Density and bulk modulus for a set of crystals that contain palladium

The table below lists the density and bulk modulus of 9 crystals that contain palladium, calculated with MACE-MPA-0 in MACE.

| crystal | density (g/cm³) | bulk modulus (GPa) |
|---|---|---|
| PdPtSe4 (P2_1/c) | 8.5 | 80 |
| CoCu2Pd3Sn6 (P-3m1) | 8.6 | 89 |
| Ni3PdGe4 (P2_1/m) | 8.2 | 120 |
| PdSeS (P2_13) | 6.3 | 69 |
| Fe2CoNi8Pd (P4/mmm) | 9.0 | 204 |
| Co3Pd (Cmmm) | 9.6 | 185 |
| NiPdRh4S8 (F-43m) | 5.8 | 98 |
| NiPdGe (Amm2) | 9.4 | 152 |
| PdPtSiGe (Cm) | 10.6 | 146 |

Where a crystal has a higher bulk modulus than another, its density is in most cases higher as well. A counterexample is given by Fe2CoNi8Pd and PdPtSiGe. Although Fe2CoNi8Pd has the higher bulk modulus (204 GPa against 146 GPa), a lower density is obtained for it (9.0 g/cm³ against 10.6 g/cm³). Averaged over the 3 crystals that contain cobalt, the bulk modulus comes to 159 GPa, while the other crystals give a mean of 111 GPa. In terms of bulk modulus, Fe2CoNi8Pd comes out on top with 204 GPa, and PdSeS at the bottom with 69 GPa.